Computed density of states near the Fermi level, formation energy, volume per atom and density for crystals that contain tellurium

The table lists 12 crystals that contain tellurium with their density of states near the Fermi level, formation energy, volume per atom and density. All values were calculated with PBEsol in SIESTA.

| crystal | structure | DOS within 0.2 eV of the Fermi level (states/eV per atom) | formation energy (eV/atom) | volume per atom (Å³) | density (g/cm³) |
|---|---|---|---|---|---|
| BiTe | rock salt | 0.77 | -0.081 | 33.171 | 8.425 |
| GaSbTe2Se | C2 | 0.24 | -0.120 | 29.478 | 5.922 |
| GaTlTe2 | R-3m | 0.31 | -0.239 | 28.585 | 7.687 |
| InSbTe2S | Cm | 0.48 | -0.027 | 28.100 | 6.191 |
| AgSbTe2 | R-3m | 0.25 | -0.069 | 27.656 | 7.278 |
| Ga2In2GeTe5 | R3m | 0.41 | -0.226 | 27.189 | 6.594 |
| Cd3SnTe2Se2 | C2/m | 0.12 | -0.373 | 25.444 | 7.090 |
| CuSbTe2 | R-3m | 0.32 | 0.031 | 25.348 | 7.214 |
| CrPtTe4 | P-3m1 | 0.30 | -0.246 | 24.986 | 8.390 |
| Cd4SnTeSe4 | R3m | 0.13 | -0.456 | 24.120 | 6.966 |
| Nb5Te4 | I4/m | 0.61 | -0.360 | 21.709 | 8.286 |
| Cu2Ag2TeSe | P4mm | 0.12 | 0.032 | 18.174 | 8.366 |

At the top of the range in formation energy is Cu2Ag2TeSe, with 0.032 eV/atom. At the bottom is Cd4SnTeSe4, with -0.456 eV/atom. The data give no clear trend between the formation energy and the volume per atom. The mean formation energy is -0.046 eV/atom for the 4 crystals that contain antimony, and -0.244 eV/atom for the others.